# Crystals that contain sodium compared by formation energy and band gap

The table lists the formation energy and band gap of 10 crystals that contain sodium, calculated with r2SCAN in VASP. The mean atomic mass does not come from the calculations. It follows from the formula.

| crystal | structure | mean atomic mass (u) | formation energy (eV/atom) | band gap (eV) |
|---|---|---|---|---|
| NaFeBi2O6 | R3 | 59.3 | −1.381 | 0.5 |
| Na2AlIn | F-43m | 46.9 | −0.085 | 0.0 |
| NaLuRhSb | P-42m | 105.7 | −0.498 | 0.0 |
| KNaLa2Sn4O12 | I4/mmm | 50.3 | −2.382 | 2.4 |
| NaPt4Sb2 | R-3m | 149.5 | −0.346 | 0.0 |
| NaLiCO3 | C2/m | 15.0 | −1.875 | 5.2 |
| NaSbF4 | R-3m | 36.8 | −2.584 | 4.1 |
| Na4ZnAsP | R3m | 37.6 | −0.534 | 1.2 |
| Na2MnO3 | C2/m | 24.8 | −2.033 | 2.0 |
| NaAu3S2 | C2/m | 113.0 | −0.313 | 1.4 |

Na2AlIn has the highest formation energy in the table, −0.085 eV/atom, and NaSbF4 the lowest, −2.584 eV/atom. In most pairs of crystals, the one with the larger band gap has the lower formation energy. NaLiCO3 breaks the pattern relative to KNaLa2Sn4O12. Its band gap is larger (5.2 eV against 2.4 eV), and still its formation energy is higher (−1.875 eV/atom against −2.382 eV/atom). The 4 crystals that contain oxygen have a mean formation energy of −1.918 eV/atom, the others one of −0.727 eV/atom.